For 6 crystals of space group Amm2 that contain sulfur, the mean nearest-neighbour distance and formation energy were calculated with PET-OMat-S+D3(BJ) using UPET, and the results are given below.

| crystal | mean nearest-neighbour distance (Å) | formation energy (eV/atom) |
|---|---|---|
| ZnCd3Te3S | 2.6348 | -0.38 |
| ZnCd3TeSe2S | 2.5672 | -0.49 |
| CdHg3SeS3 | 2.5645 | -0.29 |
| ZnCd3Se3S | 2.5248 | -0.58 |
| Mg2CdHgSeS3 | 2.4852 | -0.91 |
| Mg3CdSeS3 | 2.4700 | -1.23 |

The mean nearest-neighbour distance ranges from 2.4700 Å for Mg3CdSeS3 to 2.6348 Å for ZnCd3Te3S. Crystals with a larger mean nearest-neighbour distance tend to have a higher formation energy as well. One deviation is found for ZnCd3Te3S and CdHg3SeS3. The mean nearest-neighbour distance is 2.6348 Å for ZnCd3Te3S and 2.5645 Å for CdHg3SeS3, while the formation energy is -0.38 eV/atom and -0.29 eV/atom, so the formation energy of ZnCd3Te3S is lower despite its larger mean nearest-neighbour distance.